# Calculated distance to the site's neighbours and substitution energy of point defects in crystals that contain hafnium

For 19 point defects in crystals that contain hafnium, the distance to the site's neighbours and substitution energy were calculated in the unnamed code at the PBEsol level and are listed in the table.

```
crystal     crystal structure                            defect  mean distance to neighbours (Å)  substitution energy (eV)
ZrHfH4                   Imma        Ta-doped, cell of 24 atoms                           1.9658                       1.6
HfNb3O8                  Immm         N-doped, cell of 24 atoms                           2.0487                       2.8
Zr2HfTiN4                P2/m        Mo-doped, cell of 32 atoms                           2.2483                       2.9
HfC                 rock salt        Si-doped, cell of 54 atoms                           2.4603                       2.9
Zr3Hf2NbN6               P3m1         W-doped, cell of 48 atoms                           2.1777                       2.3
Hf5Si3               P6_3/mcm        Sb-doped, cell of 32 atoms                           2.9435                       0.9
ZrHfTi2N4               I-4m2        Mo-doped, cell of 32 atoms                           2.2295                       2.9
Hf5Ge3               P6_3/mcm        Sb-doped, cell of 32 atoms                           2.9587                       0.8
Hf5NbC6                 P-3m1        Sn-doped, cell of 48 atoms                           2.3132                       5.4
ZrHfC2                   R-3m        Ge-doped, cell of 64 atoms                           2.4809                       2.9
Zr2HfTaS8                   –  Y-doped, sheet, cell of 24 atoms                           2.6713                      -0.4
HfP                  P6_3/mmc         C-doped, cell of 32 atoms                           2.3412                       1.0
Hf4WC5                   R-3m        Ta-doped, cell of 30 atoms                           2.2463                       0.6
Hf2Ti5N7                 C2/m        Bi-doped, cell of 28 atoms                           2.3368                       8.2
Hf2Ta3NbN6              P-6m2         W-doped, cell of 48 atoms                           2.1514                       2.1
ZrHfN2                     Pm         C-doped, cell of 24 atoms                           2.2582                       1.5
Hf3Nb5N8                 Pmm2         C-doped, cell of 32 atoms                           2.2111                       1.6
HfSiC2                   P3m1         P-doped, cell of 36 atoms                           2.4101                      -1.0
Hf3N4                   I-43d        Bi-doped, cell of 28 atoms                           2.4292                       7.9
```

The substitution energy is highest for Bi-doped Hf2Ti5N7 and lowest for P-doped HfSiC2, with values of 8.2 eV and -1.0 eV. Knowing the substitution energy of a crystal in this table says little about its distance to the site's neighbours. Crystals that contain titanium (3 of them) average 4.7 eV in substitution energy, compared with 2.1 eV for the remaining entries. Energies of the neutral defects here are computed for atoms taken from or given to the pure elements.